# Calculated densities of states near the Fermi level of crystals of three elements

Below are calculated values of densities of states near the Fermi level for 12 crystals of three elements. The calculations used AM05 in Elk 10.4.9. Structures were relaxed beforehand with r2SCAN. Mean atomic masses are taken from the formulas.

| crystal | structure | DOS within 0.2 eV of the Fermi level (states/eV per atom) | mean atomic mass (u) |
|---|---|---|---|
| CsGaCl3 | cubic perovskite | 0.179 | 62 |
| CsTlCl3 | cubic perovskite | 0.207 | 89 |
| PdPtSi2 | P2_1/m | 0.244 | 89 |
| KPtF3 | cubic perovskite | 0.259 | 58 |
| ZrHf4N5 | Immm | 0.292 | 88 |
| MnAlCu2 | Heusler | 0.344 | 52 |
| Al4CuIr | I422 | 0.363 | 61 |
| CdPtSi | half-Heusler | 0.424 | 112 |
| AuRhSn2 | P-3m1 | 0.448 | 134 |
| CsNbSe3 | cubic perovskite | 0.477 | 93 |
| TiTaCu6 | Pmm2 | 0.479 | 76 |
| SrLiO2 | P4/mmm | 0.854 | 32 |

Knowing the mean atomic mass of a crystal in this table says little about its density of states near the Fermi level. Of all entries, SrLiO2 shows the highest density of states near the Fermi level (0.854 states/eV per atom). The lowest density of states near the Fermi level belongs to CsGaCl3 (0.179 states/eV per atom).